### Volume per atom and density in a set of crystals that contain nickel

For 14 crystals that contain nickel, the table gives the volume per atom and density. These values come from calculations with PBE, carried out in the unnamed plane-wave code. Unlike the other columns, the mean atomic mass needs no calculation beyond the chemical formula.

| crystal | structure | mean atomic mass (u) | volume per atom (Å³) | density (g/cm³) |
|---|---|---|---|---|
| Al4Ni | I4/m | 33 | 14.68 | 3.77 |
| Al2Ni | P-3m1 | 38 | 13.89 | 4.49 |
| CoNi3Si8 | P4/mmm | 38 | 13.19 | 4.82 |
| NiF | P4mm | 39 | 12.60 | 5.12 |
| TiAl4Ni3 | P4/mmm | 41 | 13.15 | 5.24 |
| TiNi3Si4 | R3 | 42 | 12.57 | 5.55 |
| HfNiO4 | P6/mmm | 50 | 9.84 | 8.47 |
| Al6NiPd5 | P4/mmm | 63 | 14.18 | 7.34 |
| NiCu5 | P-3m1 | 63 | 11.72 | 8.89 |
| NiRu | P4/mmm | 80 | 12.40 | 10.70 |
| NiSb | zinc blende | 90 | 23.29 | 6.43 |
| SrNiPt3 | P4mm | 146 | 19.49 | 12.47 |
| NiPt5 | P4/mmm | 172 | 14.85 | 19.27 |
| NiPt5 | P-3m1 | 172 | 14.92 | 19.18 |

As a rule, though not a strict one, the crystals with a higher density are also those with a higher mean atomic mass. One exception is NiCu5 compared with NiSb. Although the density of NiCu5 is higher, at 8.89 g/cm³ against 6.43 g/cm³, its mean atomic mass of 63 u is lower than the 90 u of NiSb. The density of NiSb is below that of NiCu5 even though its atoms are heavier on average. This is explained entirely by the volume per atom, which is 23.29 Å³ for NiSb and 11.72 Å³ for NiCu5, since density is mean atomic mass over that volume. Averaged over the 3 crystals that contain platinum, the density comes to 16.97 g/cm³. For the remaining crystals the mean is 6.44 g/cm³. No crystal in the table exceeds NiPt5 (P4/mmm) in density, which reaches 19.27 g/cm³ there, and none falls below Al4Ni, at 3.77 g/cm³.